Calculated volume per atom and density for crystals of space group P4/mmm

What follows is a table of 20 crystals of space group P4/mmm. The volume per atom and density in it were calculated at the PBE level with the unnamed code. Keep in mind that the mean atomic mass comes from the formula, not from the calculations.

```
crystal  volume per atom (Å³)  mean atomic mass (u)  density (g/cm³)
KRe3                     21.1                   149            11.78
HgMo                     18.0                   148            13.70
SnSe2                    25.6                    92             5.99
InSe3                    22.1                    88             6.60
Sc3Te2                   27.5                    78             4.71
Zr2S3                    20.9                    56             4.44
BeGa3                    15.9                    55             5.70
RbCuS2                   26.9                    53             3.28
Zr5TiC6                  12.6                    48             6.31
Ni2O                     10.3                    44             7.16
Be3Te                    13.8                    39             4.64
Cl                       30.8                    35             1.91
MgS                      17.5                    28             2.67
ZrGaH4                    9.1                    27             5.01
CaCuH2                   11.3                    26             3.87
Si5C                     12.6                    25             3.34
AlB2P3                   15.8                    24             2.47
SiB                      10.9                    19             2.96
FeH2O                     9.0                    18             3.40
Li2B                     11.9                     8             1.15
```

Looking down the columns, crystals with a higher mean atomic mass usually also show a larger volume per atom. For HgMo and Cl, the mean atomic mass is 148 u and 35 u, and the volume per atom is 18.0 Å³ and 30.8 Å³. Here the crystal with the higher mean atomic mass has the smaller volume per atom, against the tendency. We see the same kind of exception with Ni2O and AlB2P3. Although the mean atomic mass of Ni2O is higher (44 u against 24 u), its volume per atom is smaller: 10.3 Å³ for Ni2O versus 15.8 Å³ for AlB2P3. In this set, Cl has the largest volume per atom, 30.8 Å³, and FeH2O the smallest, 9.0 Å³.

With PBE, expect volumes a bit larger than measured and, as a consequence, densities a bit too low.